Crystals of space group C2 that contain platinum: lattice parameter c and volume per atom

The table lists lattice parameter c and volume per atom for 7 crystals of space group C2 that contain platinum. All values were calculated at the EAM level with LAMMPS 22 Jul 2025.

| crystal | c (Å) | volume per atom (Å³) |
|---|---|---|
| Ag3Au2Pt | 4.958 | 16.21 |
| Pd7PtMo4 | 4.907 | 15.72 |
| Pd3Pt5Mo4 | 4.876 | 15.44 |
| FeNi2Pd2Pt | 4.507 | 12.93 |
| AgAu2Pt3 | 4.875 | 15.62 |
| CuPt | 4.533 | 12.81 |
| Pd5Pt3Mo4 | 4.880 | 15.55 |

The volume per atom tends to follow the lattice parameter c. Higher values of one mostly come with higher values of the other. The tendency does not hold for Pd3Pt5Mo4 compared with AgAu2Pt3. Pd3Pt5Mo4 has the larger lattice parameter c, 4.876 Å against 4.875 Å. Its volume per atom of 15.44 Å³ is still smaller than the 15.62 Å³ of AgAu2Pt3. The largest volume per atom in the table belongs to Ag3Au2Pt, at 16.21 Å³. The smallest belongs to CuPt, at 12.81 Å³. Averaged over the 3 crystals that contain molybdenum, the volume per atom is 15.57 Å³. For the rest it is 14.39 Å³.